Calculated density and volume per atom of crystals that contain tin

The table below lists the density and volume per atom of 15 crystals that contain tin, calculated with LDA in SIESTA. The column with the mean atomic mass needs no calculation, since the formula fixes it.

| crystal | structure | density (g/cm³) | mean atomic mass (u) | volume per atom (Å³) |
|---|---|---|---|---|
| Co2NiSn | Heusler | 10.059 | 73.82 | 12.19 |
| SnBi2Te4 | R-3m | 7.637 | 149.58 | 32.52 |
| Sn4Se5S3 | P3m1 | 5.873 | 80.49 | 22.76 |
| GeSn | zinc blende | 5.616 | 95.67 | 28.29 |
| HfGeSn2P4 | Cm | 5.164 | 76.55 | 24.62 |
| MgSnPbBr6 | P312 | 5.051 | 92.18 | 30.30 |
| CuSnSb | Pmn2_1 | 7.682 | 101.34 | 21.91 |
| Cs2Sn2Br3Cl3 | Cm | 4.109 | 84.93 | 34.32 |
| Sr2SnPbO6 | P4mm | 6.915 | 59.71 | 14.34 |
| Cu3Sn | P6_3/mmc | 9.547 | 77.34 | 13.45 |
| Zn2SnPbSb2As2 | C2 | 6.291 | 106.25 | 28.05 |
| Ni3CuSn2 | P6/mmm | 8.770 | 79.51 | 15.05 |
| Ge3SnS4 | Cm | 4.782 | 58.10 | 20.17 |
| SnPbO3 | cubic perovskite | 9.281 | 74.78 | 13.38 |
| HfNbSn2Te8 | Cm | 7.258 | 127.47 | 29.16 |

In most cases, the crystal with the larger volume per atom has the lower density. An example that does not fit is SnBi2Te4, whose volume per atom (32.52 Å³) is larger than that of Ge3SnS4 (20.17 Å³), although its density (7.637 g/cm³) is higher than that of Ge3SnS4 (4.782 g/cm³). Although the atoms of SnBi2Te4 take up more room than those of Ge3SnS4, their mean mass is 149.58 u compared with 58.10 u. Since density is mean atomic mass over volume per atom, this higher mass is what makes SnBi2Te4 the denser crystal. The density ranges from 4.109 g/cm³ for Cs2Sn2Br3Cl3 to 10.059 g/cm³ for Co2NiSn. Averaged over the 3 crystals that contain germanium, the density is 5.187 g/cm³. For the rest it is 7.373 g/cm³.